Table of crystals that contain gallium with Fermi velocity and mean nearest-neighbour distance

The table holds 15 crystals that contain gallium. It lists their Fermi velocity and mean nearest-neighbour distance. VASP 6.6.1 was used to compute these with rSCAN. The column for mean atomic mass needs no calculation. It follows directly from the formula.

| crystal | structure | mean Fermi velocity (×10⁵ m/s) | mean atomic mass (u) | mean nearest-neighbour distance (Å) |
|---|---|---|---|---|
| Ti2GaN | R3m | 3.6 | 44.9 | 2.248 |
| Li2GaRh | F-43m | 8.1 | 46.6 | 2.576 |
| Li2GaPd | F-43m | 9.0 | 47.5 | 2.619 |
| LiGa3 | Cu3Au type | 13.3 | 54.0 | 2.828 |
| LiGa2Rh | Heusler | 9.0 | 62.3 | 2.599 |
| Li2GaIr | F-43m | 8.7 | 69.0 | 2.574 |
| Li2GaPt | F-43m | 9.1 | 69.7 | 2.605 |
| Li2GaAu | F-43m | 10.8 | 70.1 | 2.674 |
| GaAs | NiAs type | 7.7 | 72.3 | 2.675 |
| GaAs | rock salt | 9.3 | 72.3 | 2.664 |
| LiGaAg2 | Heusler | 12.7 | 73.1 | 2.728 |
| Ga2TeS | P4/mmm | 9.3 | 74.8 | 2.794 |
| YGa2 | P6/mmm | 6.9 | 76.1 | 2.664 |
| AlGaBiN | Pmm2 | 7.8 | 79.9 | 2.162 |
| GaBi | rock salt | 12.8 | 139.4 | 2.976 |

The Fermi velocity ranges from 3.6 ×10⁵ m/s to 13.3 ×10⁵ m/s. The low end is Ti2GaN. The high end is LiGa3. The Fermi velocity mostly grows with the mean nearest-neighbour distance. A few crystals may break this pattern. An exception: GaAs (NiAs type) has a mean nearest-neighbour distance of 2.675 Å, above the 2.605 Å of Li2GaPt. Its Fermi velocity, 7.7 ×10⁵ m/s, is lower than the 9.1 ×10⁵ m/s of Li2GaPt. YGa2 and Li2GaIr likewise go against the tendency. The mean nearest-neighbour distance of YGa2 (2.664 Å) is larger than that of Li2GaIr (2.574 Å). Even so, the Fermi velocity of YGa2 (6.9 ×10⁵ m/s) is lower than that of Li2GaIr (8.7 ×10⁵ m/s). The mean nearest-neighbour distance hardly differs between Li2GaAu and YGa2. It is 2.674 Å and 2.664 Å. The Fermi velocity is clearly different, at 10.8 ×10⁵ m/s and 6.9 ×10⁵ m/s.